### Computed shear modulus and density of crystals of three elements

The shear modulus and density given here for 10 crystals of three elements were obtained by calculation, using MACE-MPA-0 as implemented in MACE 0.3.16. Please keep in mind that the mean atomic mass follows from the formula alone and did not come out of the calculations.

| crystal | shear modulus (GPa) | density (g/cm³) | mean atomic mass (u) |
|---|---|---|---|
| CaNdMg4 (F-43m) | 20.4 | 2.788 | 47 |
| Al3As2P (I-4m2) | 37.8 | 3.229 | 44 |
| BaMnS3 (P6_3/mmc) | 9.8 | 4.341 | 58 |
| Ca3PbO (Pm-3m) | 40.1 | 4.829 | 69 |
| Al6Ni3Ag (P-3m1) | 69.9 | 4.991 | 45 |
| CrPbO4 (Cmmm) | 48.7 | 7.328 | 54 |
| AlAg6Sn (Pmm2) | 20.6 | 8.993 | 99 |
| Co2RhMo (P4/mmm) | 134.4 | 10.350 | 79 |
| HfCoB (P-62m) | 121.8 | 11.700 | 83 |
| Ta12GaGe3 (Fm-3) | 80.5 | 15.350 | 154 |

The highest shear modulus in the table belongs to Co2RhMo, at 134.4 GPa. The lowest belongs to BaMnS3, at 9.8 GPa. In most cases, a crystal whose shear modulus is higher also has a density that is higher, although there are exceptions. Ca3PbO and AlAg6Sn go against this tendency. The shear modulus of Ca3PbO (40.1 GPa) is higher than that of AlAg6Sn (20.6 GPa), yet its density (4.829 g/cm³) is lower than the density of AlAg6Sn (8.993 g/cm³). With a shear modulus of 20.4 GPa for CaNdMg4 and 20.6 GPa for AlAg6Sn, the two are close in this respect. Their density, however, differs clearly, at 2.788 g/cm³ against 8.993 g/cm³.